## Table of surface energy and work function for films that contain copper

Below you'll find 20 films that contain copper with their surface energy and work function. These are calculated values. The method was r2SCAN, run in VASP 6.6.1.

| crystal | crystal structure | film | surface energy (J/m²) | work function (eV) |
|---|---|---|---|---|
| Ba2CuO3(100) | Immm | 7.5 Å | 1.028 | 1.9 |
| Th2Cu(101) | I4/mcm | 8.9 Å | 1.298 | 3.2 |
| Ba2LuCu3O6(101) | P4/mmm | 7.2 Å | 0.983 | 3.3 |
| Al6CuRu2(100) | C2/m | 4.2 Å | 1.640 | 3.6 |
| CaCu2O3(100) | Pmmn | 6.1 Å | 0.907 | 4.0 |
| AlCu(11-20) | R-3m | 5.5 Å | 1.301 | 4.1 |
| TiCu2AgW(110) | I4mm | 5.7 Å | 2.024 | 4.2 |
| CuAg(11-20) | R-3m | 6.9 Å | 1.178 | 4.2 |
| AlCuAg2(010) | Cm | 5.9 Å | 1.235 | 4.3 |
| CuAg2Sn(100) | Pmmn | 4.6 Å | 0.755 | 4.5 |
| Al3CuAg(11-20) | P3m1 | 4.2 Å | 0.933 | 4.5 |
| Ni2Cu3(001) | C2/m | 11.8 Å | 2.550 | 4.5 |
| CuAgAu2Sn2(001) | Immm | 13.5 Å | 0.722 | 4.6 |
| Cu3Ge(10-10) | P6_3/mmc | 13.6 Å | 1.096 | 4.7 |
| CuP2(110) | P2_1/c | 10.6 Å | 0.819 | 4.7 |
| NiCu2(110) | fluorite | 11.3 Å | 1.441 | 4.8 |
| Ga2Cu(001) | P4/mmm | 17.3 Å | 1.109 | 4.8 |
| AlNiCu(110) | I4mm | 10.3 Å | 1.640 | 4.9 |
| CuO(101) | P4_2/mmc | 10.1 Å | 0.810 | 5.5 |
| MgCuO3(0001) | R-3 | 18.2 Å | 0.870 | 7.8 |

Sorting by surface energy doesn't bring the work function into any clear order. Ni2Cu3(001) comes out with the highest surface energy, 2.550 J/m². At the other end is CuAgAu2Sn2(001), with 0.722 J/m². For the 3 crystals that contain nickel, I get a mean surface energy of 1.877 J/m². The remaining ones give 1.100 J/m².